Crystals of space group P-4m2: longitudinal speed of sound and bulk modulus

The table below lists the longitudinal speed of sound and bulk modulus of 10 crystals of space group P-4m2, all calculated with MACE-MPA-0 in MACE 0.3.16.

```
crystal      longitudinal speed of sound (km/s)  bulk modulus (GPa)
AlInBi2                                   2.774                  34
CdCoTe2                                   3.015                  36
MnCdTe2                                   3.290                  38
Al2Ga2Sb3As                               4.373                  54
Li4Cu2GeSb                                4.686                  57
In2PN                                     4.486                  77
Zn3CdO4                                   5.239                 115
Ge3C                                      5.639                 132
MnCo3Ni3Pt                                5.493                 185
SiC3                                     11.403                 213
```

The longitudinal speed of sound and the bulk modulus mostly go up together in this table: a higher longitudinal speed of sound usually comes with a higher bulk modulus. Not every crystal fits, though. Li4Cu2GeSb has a higher longitudinal speed of sound than In2PN (4.686 km/s against 4.486 km/s), yet a lower bulk modulus (57 GPa against 77 GPa). Looking down the bulk modulus column, the largest value belongs to SiC3 (213 GPa) and the smallest to AlInBi2 (34 GPa).